For each of 12 crystals of space group P6_3/mmc that contain nitrogen, the table gives the Poisson's ratio and lattice parameter a as calculated with MACE-MPA-0 in MACE 0.3.16.

| crystal | Poisson's ratio | a (Å) |
|---|---|---|
| LuTaN2 | 0.24 | 3.143 |
| AlN | 0.26 | 3.294 |
| MgWN2 | 0.27 | 2.898 |
| Hf2InN | 0.28 | 3.239 |
| WMoN2 | 0.29 | 2.822 |
| YN | 0.30 | 4.028 |
| ScN | 0.30 | 3.731 |
| V2InN | 0.30 | 2.991 |
| TiCrN2 | 0.30 | 2.855 |
| ZrMoN2 | 0.32 | 3.004 |
| VBeN2 | 0.34 | 2.720 |
| InPb2N | 0.36 | 3.522 |

In this set, InPb2N has the highest Poisson's ratio and LuTaN2 the lowest Poisson's ratio, with values of 0.36 and 0.24. There is no clear trend linking the lattice parameter a to the Poisson's ratio in these results.